**Results for sheets that contain titanium: mean nearest-neighbour distance and work function**

Below are the mean nearest-neighbour distance and work function of 13 sheets that contain titanium. They were calculated, not measured. The method was PBEsol, and the program was VASP.

| crystal | mean nearest-neighbour distance (Å) | work function (eV) |
|---|---|---|
| TiWTe2Se2 | 2.578 | 4.9 |
| TiS2 | 2.402 | 5.7 |
| ZrTiSe2S2 | 2.486 | 5.5 |
| Zr3TiP2Te4 | 2.663 | 5.1 |
| TiMoTe4 | 2.730 | 4.8 |
| ZrTiSnSe6 | 2.592 | 5.6 |
| Ti2Sn2SeS7 | 2.455 | 6.1 |
| TiSnSe3S | 2.511 | 5.8 |
| Ti3Se2S4 | 2.418 | 5.6 |
| TiWTe4 | 2.725 | 4.9 |
| Hf4TiSe10 | 2.616 | 5.2 |
| ZrTiTe3Se | 2.701 | 5.0 |
| ZrHfTi2TeSe7 | 2.586 | 5.2 |

Sorted by work function, the table starts with TiMoTe4 at 4.8 eV. It ends with Ti2Sn2SeS7 at 6.1 eV. The work function and the mean nearest-neighbour distance tend to move in opposite directions. This holds for most entries. An exception appears with Hf4TiSe10 and TiWTe2Se2. With 5.2 eV, Hf4TiSe10 has the larger work function, while TiWTe2Se2 has 4.9 eV. The mean nearest-neighbour distance of Hf4TiSe10, 2.616 Å, is larger than the 2.578 Å of TiWTe2Se2.